### Films that contain gallium compared by ionisation energy and minimum direct gap

We ran SCAN calculations in GPAW for 9 films that contain gallium, and the table gives their ionisation energy and minimum direct gap. The geometries were taken from an earlier relaxation with PBEsol.

```
crystal          crystal structure    film  ionisation energy (eV)  minimum direct gap (eV)
AlGa2P3(100)                  Imm2   3.9 Å                     6.0                      2.5
GaP(110)               zinc blende   3.8 Å                     5.8                      2.4
Al2GaAs3(11-20)               P3m1   8.0 Å                     5.5                      1.7
GaBP2(11-20)                  P3m1   7.0 Å                     5.4                      1.4
Ga2AsP(11-20)                  R3m   7.8 Å                     5.4                      1.9
GaIn2P3(100)                 I-4m2  10.1 Å                     5.4                      1.5
GaAs(110)              zinc blende  16.1 Å                     5.1                      1.1
GaSb(110)              zinc blende  13.0 Å                     4.6                      0.7
LiGaGe(11-20)               P6_3mc   4.2 Å                     3.7                      0.2
```

AlGa2P3(100) tops the table in minimum direct gap with 2.5 eV, while LiGaGe(11-20) comes last with 0.2 eV. Crystals with a higher ionisation energy mostly have a larger minimum direct gap as well. An exception appears with Al2GaAs3(11-20) (ionisation energy 5.5 eV, minimum direct gap 1.7 eV) and Ga2AsP(11-20) (ionisation energy 5.4 eV, minimum direct gap 1.9 eV): the crystal with the higher ionisation energy, Al2GaAs3(11-20), has the smaller minimum direct gap. A mean minimum direct gap of 1.9 eV holds for the 5 crystals that contain phosphorus, compared with 0.9 eV for the others.